### Calculated densities of states near the Fermi level of crystals of space group C2/m that contain copper

FLEUR calculations with WC supplied the densities of states near the Fermi level of the 9 crystals of space group C2/m that contain copper tabulated below. All structures were first relaxed with PBEsol. Mean atomic masses in the table come directly from the formulas, not from the calculations.

| crystal | DOS within 0.2 eV of the Fermi level (states/eV per atom) | mean atomic mass (u) |
|---|---|---|
| NiCu3 | 0.5 | 62.3 |
| In4Cu | 0.4 | 104.6 |
| Al2Cu3 | 0.2 | 48.9 |
| CuSn3 | 0.4 | 104.9 |
| Co7Cu | 1.1 | 59.5 |
| Co2Cu2Ag | 0.9 | 70.6 |
| NiCu2Pt | 0.6 | 95.2 |
| CoCuAu2 | 1.0 | 129.1 |
| NiCu | 1.0 | 61.1 |

The mean atomic mass gives little guide to the density of states near the Fermi level here. Similar mean atomic mass does not imply similar density of states near the Fermi level: NiCu3 (62.3 u, 0.5 states/eV per atom) and NiCu (61.1 u, 1.0 states/eV per atom) show this. The 3 crystals that contain cobalt have a mean density of states near the Fermi level of 1.0 states/eV per atom. The others average 0.5 states/eV per atom.